## The effective electron mass and minimum direct gap of crystals that contain titanium

The table below holds 15 crystals that contain titanium. Its columns give the effective electron mass and minimum direct gap. The values come from calculations with GLLB-SC in GPAW. The atomic positions and cells had already been relaxed with PBE. The mean atomic mass is not a calculated result. It follows directly from the formula.

```
crystal	mean atomic mass (u)	electron mass (mₑ)	minimum direct gap (eV)
BaTiH2Se2 (Pmm2)	58	0.73	1.2
NaLi2TiCuSe4 (P-42m)	52	1.32	3.1
BaTiO3 (P4mm)	47	0.86	4.2
BaTiO3 (cubic perovskite)	47	0.80	3.7
Zr2HfTiO8 (Cm)	45	1.56	5.3
ZrTiS4 (P4/nbm)	45	0.76	1.1
CaTi2PbO6 (P4mm)	44	1.15	4.6
ZrHfTi2O8 (Pm)	41	1.36	6.0
TiSnO4 (Pnc2)	38	1.11	5.2
SrTiO3 (Amm2)	37	0.84	4.4
ZrTiO4 (P4/nbm)	34	4.04	5.2
ZrTi2GeO8 (P2)	32	1.62	4.9
Ti5SiN8 (I-4)	27	1.27	2.5
TiO2 (Pnma)	27	2.53	5.4
TiO2 (P6_222)	27	1.43	5.8
```

The minimum direct gap and the effective electron mass tend to go together. A larger minimum direct gap mostly comes with a larger effective electron mass. An exception appears with ZrHfTi2O8 and ZrTiO4. Of the two, ZrHfTi2O8 has the larger minimum direct gap: 6.0 eV versus 5.2 eV. Its effective electron mass, however, is smaller: 1.36 mₑ versus 4.04 mₑ. For Zr2HfTiO8 and ZrTiO4, the minimum direct gap nearly matches, at 5.3 eV and 5.2 eV. The effective electron mass clearly does not, at 1.56 mₑ and 4.04 mₑ.